**Computed maximum zone-centre phonon frequency without LO shift, density and mean nearest-neighbour distance across a set of crystals that contain lithium**

Using LAMMPS, the maximum zone-centre phonon frequency without LO shift, density and mean nearest-neighbour distance of the 13 crystals that contain lithium collected in this table were computed with rigid-ion Morse.

| crystal | max. phonon at Γ, no LO shift (cm⁻¹) | density (g/cm³) | mean nearest-neighbour distance (Å) |
|---|---|---|---|
| Sr2Li2Mg2O5 (P-3m1) | 729.61 | 4.1 | 2.211 |
| Li6ZnO4 (P4_2/nmc) | 736.20 | 2.8 | 1.967 |
| Li2ZrNiO4 (C2/m) | 786.16 | 4.7 | 2.056 |
| Li8GeO6 (R-3) | 795.11 | 3.0 | 1.949 |
| Li8SnO6 (P6_3cm) | 801.23 | 3.0 | 1.946 |
| LiAlSn2O6 (Pmm2) | 812.65 | 5.1 | 1.944 |
| Li2MgZrO4 (I-4m2) | 825.15 | 4.1 | 2.090 |
| Li2Sn2O5 (Ccc2) | 877.93 | 3.9 | 1.912 |
| Li4GeO4 (P-1) | 886.05 | 3.0 | 1.831 |
| CaLi2SiO4 (P3_121) | 908.38 | 2.7 | 1.787 |
| Li2GeO3 (Cmc2_1) | 911.93 | 3.4 | 1.786 |
| Li2Sc2SiGe3O12 (P1) | 1043.85 | 3.7 | 1.746 |
| Li2MgSiO4 (P-3m1) | 1453.34 | 2.4 | 1.838 |

Of all entries, Sr2Li2Mg2O5 has the lowest maximum zone-centre phonon frequency without LO shift at 729.61 cm⁻¹, whereas Li2MgSiO4 reaches 1453.34 cm⁻¹, the highest maximum zone-centre phonon frequency without LO shift listed. Moving to entries with a higher maximum zone-centre phonon frequency without LO shift, one usually finds that the mean nearest-neighbour distance is smaller. An exception is Li2MgZrO4: its maximum zone-centre phonon frequency without LO shift (825.15 cm⁻¹) is higher than that of Li8GeO6 (795.11 cm⁻¹), yet its mean nearest-neighbour distance, 2.090 Å, is larger than that of Li8GeO6 (1.949 Å). A further counterexample is given by Li2MgSiO4 relative to CaLi2SiO4. Here the higher maximum zone-centre phonon frequency without LO shift belongs to Li2MgSiO4 (1453.34 cm⁻¹ vs. 908.38 cm⁻¹), and yet Li2MgSiO4 has a larger mean nearest-neighbour distance, 1.838 Å as opposed to 1.787 Å. A mean maximum zone-centre phonon frequency without LO shift of 1135.19 cm⁻¹ is found for the 3 entries that contain silicon, while the remaining entries give 816.20 cm⁻¹.